The table lists the mean nearest-neighbour distance, shear modulus, bulk modulus and transverse speed of sound of 9 crystals that contain magnesium, as calculated with PBEsol+D3 in SIESTA.

| crystal | mean nearest-neighbour distance (Å) | shear modulus (GPa) | bulk modulus (GPa) | transverse speed of sound (km/s) |
|---|---|---|---|---|
| MgGeN2 (P3m1) | 1.885 | 65.54 | 132.24 | 3.9 |
| Mg2HgTe2Se (I-4m2) | 2.690 | 10.54 | 42.90 | 1.4 |
| Mg3Te2S (I-4m2) | 2.618 | 12.60 | 47.59 | 1.9 |
| SrMgSe2 (R-3m) | 2.848 | 33.20 | 56.19 | 2.7 |
| MgBe2N2 (P-3m1) | 1.845 | 190.93 | 201.39 | 7.8 |
| MgCdS2 (R3m) | 2.461 | 16.41 | 62.41 | 2.1 |
| MgCdSe2 (R3m) | 2.582 | 13.56 | 53.27 | 1.7 |
| Mg4TeSe3 (P-43m) | 2.601 | 14.28 | 49.04 | 2.0 |
| Mg2TeSe (Pmn2_1) | 2.617 | 12.23 | 44.68 | 1.8 |

The highest transverse speed of sound in the table belongs to MgBe2N2, at 7.8 km/s, and the lowest to Mg2HgTe2Se, at 1.4 km/s. The shear modulus broadly follows the transverse speed of sound: where the transverse speed of sound is higher, the shear modulus is mostly higher too. An exception is found in Mg3Te2S and MgCdSe2: although the transverse speed of sound of Mg3Te2S is higher (1.9 km/s against 1.7 km/s), its shear modulus is lower than that of MgCdSe2 (12.60 GPa against 13.56 GPa). The 5 crystals that contain selenium have a mean transverse speed of sound of 1.9 km/s, while the others have a mean of 3.9 km/s.